The table below holds elastic constant C12, mean nearest-neighbour distance and transverse speed of sound for 14 crystals of space group P3m1 that contain selenium. All values were calculated with PET-MAD-S 1.6 using UPET.

```
crystal,C12 (GPa),mean nearest-neighbour distance (Å),transverse speed of sound (km/s)
MgCu5Se3S3,66,2.284,1.94
Zn2Be2SeS3,52,2.205,3.38
Zn5Hg3SeS7,49,2.384,2.01
Cd6TeSeS4,46,2.573,1.74
ZnHgSeS,45,2.460,1.77
CdSnPbSe3,42,2.948,1.73
Mg4TeSeS2,37,2.512,2.49
Mg4TeSe2S,36,2.559,2.30
Zn3Hg3Te5Se,32,2.680,1.60
Cd2HgTe2Se,32,2.749,1.37
Mg3Cd3Te5Se,30,2.760,1.57
MgZn2Te2Se,29,2.605,2.11
Mg3Te2Se,28,2.686,2.01
Ge2SnTe2Se,16,2.829,1.87
```

Crystals with a higher elastic constant C12 mostly have a smaller mean nearest-neighbour distance. Exception: CdSnPbSe3 has the higher elastic constant C12 (42 GPa vs 29 GPa for MgZn2Te2Se), but its mean nearest-neighbour distance is larger (2.948 Å vs 2.605 Å).

The highest elastic constant C12 belongs to MgCu5Se3S3 (66 GPa) and the lowest to Ge2SnTe2Se (16 GPa). Crystals that contain tellurium: 9, mean elastic constant C12 32 GPa. All others: mean 51 GPa.